The change in volume per atom and distance to the site's neighbours of zinc-doped crystals

What follows is a table of 14 zinc-doped crystals together with their change in volume per atom and distance to the site's neighbours. The values are not measured but calculated, using PBE as implemented in VASP 6.6.1.

```
crystal,crystal structure,defect,change in volume (%),mean distance to neighbours (Å)
Al2O3,R3m,"Zn-doped, cell of 35 atoms",1.96,1.967
Na2HgO2,I4/mmm,"Zn-doped, cell of 25 atoms",-2.40,2.171
CuInS2,I-42d,"Zn-doped, cell of 32 atoms",-1.79,2.381
LaNi2P2,I4/mmm,"Zn-doped, cell of 25 atoms",4.72,2.403
Al4BAs5,R3m,"Zn-doped, cell of 30 atoms",-0.29,2.443
CuAgS,Pnma,"Zn-doped, cell of 24 atoms",2.57,2.448
AlCo,P4/mmm,"Zn-doped, −2% biaxial strain in the (001) plane, cell of 32 atoms",-0.05,2.470
GaB2Sb2As,P3m1,"Zn-doped, cell of 24 atoms",3.32,2.485
MgCu2,cubic Laves,"Zn-doped, cell of 24 atoms",0.69,2.501
HfFe2,cubic Laves,"Zn-doped, cell of 24 atoms",0.43,2.517
AgCl,R-3m,"Zn-doped, −3% biaxial strain in the (111) plane, cell of 32 atoms",1.29,2.521
Cd3Hg2Te5,R3m,"Zn-doped, cell of 30 atoms",-1.35,2.712
Mg2Ge,antifluorite,"Zn-doped, cell of 24 atoms",-1.03,2.745
Al2Si,I4/mmm,"Zn-doped, cell of 27 atoms",1.34,2.842
```

The largest change in volume per atom in the table belongs to Zn-doped LaNi2P2 and the smallest to Zn-doped Na2HgO2, the two values being 4.72 % and −2.40 %. If one sets the change in volume per atom against the distance to the site's neighbours, no consistent pattern emerges for these crystals. Zn-doped AlCo, with a distance to the site's neighbours of 2.470 Å, and Zn-doped GaB2Sb2As, with 2.485 Å, are hardly to be told apart by this measure, but their changes in volume per atom, −0.05 % and 3.32 %, are clearly different.